The following table gives calculated minimum direct gaps for 9 crystals that contain lead. The calculations used rev-vdW-DF2 and were carried out with CP2K 2026.2. Mean atomic masses are derived from the formulas and do not depend on the calculations.

```
crystal     structure  minimum direct gap (eV)  mean atomic mass (u)
SrPbBr4        P4/nmm                     2.56                102.41
SnPbO2           P4mm                     1.86                 89.48
SrPbPI            R3m                     1.65                113.17
Ba2PbO4        I4/mmm                     1.56                 77.98
TiPbSeC           R3m                     0.77                 86.51
Ag2PbAsI         P3m1                     0.75                124.95
CdPb4Te4Se        R3m                     0.72                153.06
SnPb2Te2Se       P3m1                     0.30                144.55
Pb8Se7S          Amm2                     0.18                140.15
```

- Of the crystals listed, SrPbBr4 has the largest minimum direct gap (2.56 eV) and Pb8Se7S the smallest (0.18 eV).
- Across the table, the minimum direct gap mostly falls as the mean atomic mass rises, though not in every case.
- The tendency does not hold for SrPbBr4 and Ba2PbO4. Although the mean atomic mass of SrPbBr4 is higher (102.41 u compared with 77.98 u), its minimum direct gap, 2.56 eV, is larger than that of Ba2PbO4, 1.56 eV.
- SrPbPI and TiPbSeC also do not follow the tendency. The mean atomic mass of SrPbPI is 113.17 u and that of TiPbSeC is 86.51 u, so SrPbPI has the higher mean atomic mass. Its minimum direct gap, however, is 1.65 eV, which is larger than the 0.77 eV of TiPbSeC.
- Averaged over the 4 crystals that contain selenium, the minimum direct gap is 0.49 eV, while the remaining crystals average 1.68 eV.